## Point defects in crystals that contain zirconium: gap between filled and empty levels and distance to the site's neighbours

A table of 13 point defects in crystals that contain zirconium is given below, with the gap between filled and empty levels and distance to the site's neighbours of each. These quantities were computed with r2SCAN+rVV10, and the unnamed code was used for the calculations.

```
crystal     crystal structure                      defect  gap between filled and empty levels (eV)  mean distance to neighbours (Å)
ZrHf3O8                 P-4m2                    8.33% Si                                       4.8                             1.68
BaZrO3       cubic perovskite  Hf-doped, cell of 40 atoms                                       3.8                             2.09
ZrTiO4                   P2/c  Hf-doped, cell of 36 atoms                                       3.3                             2.07
ZrSiO4               I4_1/amd   C-doped, cell of 36 atoms                                       1.8                             1.78
ZrP2S6                 P4_2/m  Pb-doped, cell of 36 atoms                                       0.7                             2.58
BaZr2SnO6                Pmm2  Au-doped, cell of 40 atoms                                       0.5                             2.34
ScZrAgSe4                Imma  Te-doped, cell of 56 atoms                                       0.4                             2.84
ZrO2                   P2_1/c                      25% Ru                                       0.2                             2.16
ZrHf3S8                 P-3m1   Y-doped, cell of 36 atoms                                       0.0                             2.68
ScZrAgS4                 Imma  Cl-doped, cell of 28 atoms                                       0.0                             2.74
Zr3Ni3Sb4               I-43d  Co-doped, cell of 40 atoms                                       0.0                             2.62
Zr2AuIrSn2                R3m  Ru-doped, cell of 24 atoms                                       0.0                             2.71
ZrPtSn           half-Heusler  Ga-doped, cell of 48 atoms                                       0.0                             2.71
```

As a rule, crystals with a larger gap between filled and empty levels are seen to have a smaller distance to the site's neighbours, although there are exceptions. The trend does not hold everywhere. Compared with Y-doped ZrHf3S8, Te-doped ScZrAgSe4 has a larger gap between filled and empty levels (0.4 eV against 0.0 eV), but its distance to the site's neighbours is larger (2.84 Å against 2.68 Å). The 6 crystals that contain oxygen have a mean gap between filled and empty levels of 2.4 eV. For the others, a mean of 0.2 eV is found.